Mean nearest-neighbour distance and density in a set of crystals of space group Pm-3m

The table below lists the mean nearest-neighbour distance and density of 11 crystals of space group Pm-3m, as calculated with MS-B86bl in VASP.

| crystal | mean nearest-neighbour distance (Å) | density (g/cm³) |
|---|---|---|
| CoPd3Si8 | 2.373 | 5.579 |
| La3YN4 | 2.608 | 6.571 |
| Ga3InAs4 | 2.729 | 6.373 |
| NiPd3Si8 | 2.401 | 5.458 |
| Ta3MoC4 | 2.217 | 13.075 |
| GaIn3As4 | 2.810 | 6.678 |
| TaMo3C4 | 2.192 | 10.184 |
| Pd3PtSi8 | 2.496 | 6.396 |
| LaY3N4 | 2.512 | 6.049 |
| Pd3RuSi8 | 2.452 | 5.741 |
| TiPd3Si8 | 2.514 | 4.961 |

The mean nearest-neighbour distance ranges from 2.192 Å for TaMo3C4 to 2.810 Å for GaIn3As4. The mean nearest-neighbour distance does not follow the density in any evident way here.